Calculated work function and density of states near the Fermi level for films that contain tungsten

I ran PBEsol calculations in Quantum ESPRESSO 7.5 on 9 films that contain tungsten to get their work function and density of states near the Fermi level. The table gives the results.

| crystal | crystal structure | film | work function (eV) | DOS within 0.2 eV of the Fermi level (states/eV per atom) |
|---|---|---|---|---|
| NbWMo(010) | Fmm2 | 4.5 Å | 4.569 | 1.05 |
| W2Mo5(0001) | R-3m | 6.3 Å | 3.989 | 0.99 |
| WMo2(010) | Fmmm | 8.9 Å | 4.812 | 0.90 |
| Nb2Al3W3(100) | – | 8 Å, W at the surface | 4.938 | 0.75 |
| WMoSi2Ge2(110) | C2/m | 6.0 Å | 4.939 | 0.65 |
| Hf3W3Se2O10(010) | – | 10 Å, Se at the surface | 4.051 | 0.64 |
| NbWSi4(110) | – | 9 Å, Nb at the surface | 3.801 | 0.59 |
| WSi2(110) | – | 9 Å, W at the surface | 4.420 | 0.48 |
| W2MoSi6(110) | Fmmm | 7.8 Å | 4.881 | 0.43 |

The work function ranges from 3.801 eV for NbWSi4(110) to 4.939 eV for WMoSi2Ge2(110). I see no clear relation between the work function and the density of states near the Fermi level in this table.